The values in this table are calculated mean nearest-neighbour distance, refractive index and static permittivity for 7 crystals that contain selenium, obtained with PBE as implemented in the unnamed code.

```json
[
  {"crystal": "K2CdSiSe4 (I-4)", "mean nearest-neighbour distance (Å)": 2.62, "long-wavelength refractive index": 2.24, "static relative permittivity": 13.06},
  {"crystal": "SrSe (rock salt)", "mean nearest-neighbour distance (Å)": 3.15, "long-wavelength refractive index": 2.27, "static relative permittivity": 11.90},
  {"crystal": "Rb2Se (antifluorite)", "mean nearest-neighbour distance (Å)": 3.51, "long-wavelength refractive index": 1.83, "static relative permittivity": 6.46},
  {"crystal": "NbCu3Se3S (R3m)", "mean nearest-neighbour distance (Å)": 2.38, "long-wavelength refractive index": 2.67, "static relative permittivity": 7.39},
  {"crystal": "NaLuSeS (I4_1md)", "mean nearest-neighbour distance (Å)": 2.73, "long-wavelength refractive index": 2.47, "static relative permittivity": 22.38},
  {"crystal": "Na3SbSe2S2 (Fmm2)", "mean nearest-neighbour distance (Å)": 2.61, "long-wavelength refractive index": 2.28, "static relative permittivity": 16.32},
  {"crystal": "ZnPb3Se3S (R3m)", "mean nearest-neighbour distance (Å)": 2.60, "long-wavelength refractive index": 2.97, "static relative permittivity": 14.48}
]
```

The mean nearest-neighbour distance and the refractive index tend to move in opposite directions: a larger mean nearest-neighbour distance usually goes with a lower refractive index. The tendency does not hold for SrSe and K2CdSiSe4. Although the mean nearest-neighbour distance of SrSe, 3.15 Å, is larger than that of K2CdSiSe4, 2.62 Å, its refractive index of 2.27 is higher than the 2.24 of K2CdSiSe4.